Results for films that contain silicon: ionisation energy and band gap

Using Quantum ESPRESSO with PBE, I calculated the ionisation energy and band gap of 6 films that contain silicon, as listed below. The geometries came from an earlier relaxation with r2SCAN.

| crystal | crystal structure | film | ionisation energy (eV) | band gap (eV) |
|---|---|---|---|---|
| SiGe(0001) | P-6m2 | 6.5 Å, H-capped | 4.560 | 1.055 |
| ZnSiN2(11-20) | P3m1 | 9.1 Å | 5.040 | 1.097 |
| ZrSiGe2O8(100) | Cmmm | 9.3 Å | 6.832 | 1.097 |
| Si3Ge(110) | Cmcm | 6.3 Å, H-capped | 4.811 | 1.380 |
| SiO2(100) | P4_12_12 | 10.1 Å | 6.743 | 2.522 |
| Cs2SiF6(110) | Fm-3m | 12.5 Å | 7.711 | 6.400 |

The lowest ionisation energy belonged to SiGe(0001) (4.560 eV) and the highest ionisation energy to Cs2SiF6(110) (7.711 eV). There was a general tendency for a higher ionisation energy to go with a larger band gap. This did not hold for ZrSiGe2O8(100) compared with Si3Ge(110). With a higher ionisation energy of 6.832 eV against 4.811 eV, ZrSiGe2O8(100) still had a smaller band gap, 1.097 eV against 1.380 eV. For the 3 crystals that contain germanium, the ionisation energy averaged 5.401 eV, compared with 6.498 eV for the remaining ones.